Using LAMMPS at the Stillinger-Weber level, we calculated the mean nearest-neighbour distance, Poisson's ratio and Young's modulus of 10 crystals that contain tellurium. The values are listed below.

| crystal | mean nearest-neighbour distance (Å) | Poisson's ratio | Young's modulus (GPa) |
|---|---|---|---|
| ZnCd3HgTe5 (Cm) | 2.7397 | 0.31 | 49.45 |
| Cd8Te4Se3S (P3m1) | 2.6407 | 0.28 | 63.43 |
| Zn2Cd3Te5 (R3m) | 2.7088 | 0.31 | 53.37 |
| Zn3Te2S (Cm) | 2.4750 | 0.33 | 85.52 |
| ZnCd3Te2S2 (Cmm2) | 2.5313 | 0.29 | 71.77 |
| Hg5TeSe4 (Imm2) | 2.6497 | 0.34 | 46.96 |
| Zn6TeSe3S2 (C2) | 2.4150 | 0.31 | 87.07 |
| Cd6Te2SeS3 (P3m1) | 2.5848 | 0.27 | 72.50 |
| Cd4HgTe4Se (P1) | 2.7201 | 0.30 | 52.58 |
| ZnHg2Te3 (I2_12_12_1) | 2.7992 | 0.40 | 32.21 |

There is a general tendency for the Young's modulus to fall as the mean nearest-neighbour distance rises: a larger mean nearest-neighbour distance mostly goes with a lower Young's modulus. Compare Cd4HgTe4Se with Hg5TeSe4: Cd4HgTe4Se has the larger mean nearest-neighbour distance (2.7201 Å against 2.6497 Å) but the higher Young's modulus (52.58 GPa against 46.96 GPa). The 5 crystals that contain sulfur have a mean Young's modulus of 76.06 GPa, compared with 46.91 GPa for the others. The Young's modulus ranges from 32.21 GPa for ZnHg2Te3 to 87.07 GPa for Zn6TeSe3S2. Some of the crystals considered here are hypothetical, and calculations of this sort do not reveal which of them could be made.